**Density, band gap and mean nearest-neighbour distance of crystals of three elements**

Calculations with PBE+D3, carried out in Quantum ESPRESSO 7.5, yielded the density, band gap and mean nearest-neighbour distance of the 11 crystals of three elements shown in the table. Unlike the other columns, the mean atomic mass is derived directly from the formula rather than calculated.

\begin{tabular}{lrrrrr}
\hline
crystal & structure & density (g/cm³) & band gap (eV) & mean nearest-neighbour distance (Å) & mean atomic mass (u) \\
\hline
Ca3PCl3 & Pm-3m & 2.361 & 1.79 & 2.829 & 36.8 \\
MgCO3 & R-3c & 2.947 & 5.04 & 1.459 & 16.9 \\
CaHBr & P4/nmm & 3.418 & 3.99 & 2.541 & 40.3 \\
AlB3As4 & Pmm2 & 3.696 & 0.40 & 2.013 & 44.9 \\
Mg2SnO4 & spinel & 4.769 & 2.01 & 2.018 & 33.0 \\
Zn2SbI & P3m1 & 5.023 & 0.00 & 2.640 & 94.9 \\
AlCuO2 & P6\_3/mmc & 5.061 & 1.86 & 1.885 & 30.6 \\
Na2AuP & Cmcm & 5.401 & 0.30 & 2.647 & 68.5 \\
BiIO & P4/nmm & 7.801 & 1.55 & 2.703 & 117.3 \\
BiBrO & P4/nmm & 7.882 & 2.19 & 2.628 & 101.6 \\
CdCuSb & half-Heusler & 7.956 & 0.00 & 2.723 & 99.2 \\
\hline
\end{tabular}

With 7.956 g/cm³, the density of CdCuSb is the highest in the table. That of Ca3PCl3, 2.361 g/cm³, is the lowest. Crystals with a higher mean atomic mass tend to have a higher density as well. The tendency is not followed by CaHBr and AlCuO2. Although the mean atomic mass of CaHBr is higher (40.3 u against 30.6 u), its density is lower than that of AlCuO2 (3.418 g/cm³ against 5.061 g/cm³). Because density is determined by mean atomic mass and volume per atom, the heavier atoms of CaHBr are outweighed by its larger volume per atom: 19.592 Å³, compared with 10.050 Å³ for AlCuO2. CaHBr is therefore less dense than AlCuO2. BiIO and CdCuSb constitute a further case that runs counter to the tendency. The mean atomic mass is higher for BiIO, at 117.3 u versus 99.2 u, whereas the density is lower for BiIO (7.801 g/cm³) than for CdCuSb (7.956 g/cm³).